This table contains 13 crystals of space group Imma that contain oxygen together with their band gap, mean nearest-neighbour distance and density, each calculated with LDA as implemented in SIESTA.

| crystal | band gap (eV) | mean nearest-neighbour distance (Å) | density (g/cm³) |
|---|---|---|---|
| Mg2ZrO4 | 3.9 | 2.03 | 4.167 |
| MgAlGaO4 | 4.0 | 1.93 | 4.461 |
| MgSnO2 | 1.5 | 2.05 | 4.529 |
| Mg2SnO4 | 2.5 | 2.02 | 4.774 |
| WMoO6 | 0.0 | 1.81 | 5.762 |
| AlInCdO4 | 1.6 | 1.99 | 6.362 |
| SrSnO3 | 1.8 | 2.14 | 6.439 |
| ZnCdGeO4 | 0.6 | 1.96 | 6.541 |
| InCuSnO4 | 0.0 | 2.06 | 6.884 |
| BiSbBr2O2 | 1.5 | 2.54 | 7.478 |
| BaPbO3 | 0.3 | 2.27 | 8.346 |
| SnPb3O4 | 0.6 | 2.26 | 8.851 |
| PdPbO2 | 0.0 | 2.09 | 9.895 |

With 2.54 Å, the mean nearest-neighbour distance of BiSbBr2O2 is the largest in the set. With 1.81 Å, that of WMoO6 is the smallest. The density tends to increase with the mean nearest-neighbour distance: crystals whose mean nearest-neighbour distance is larger mostly have a higher density.

An exception is Mg2ZrO4: its mean nearest-neighbour distance is larger than that of WMoO6 (2.03 Å against 1.81 Å), yet its density is lower (4.167 g/cm³ against 5.762 g/cm³). A similar mean nearest-neighbour distance does not imply a similar density, as seen for MgSnO2 (2.05 Å, 4.529 g/cm³) and InCuSnO4 (2.06 Å, 6.884 g/cm³). With LDA, volumes are typically somewhat too small and densities correspondingly somewhat too high.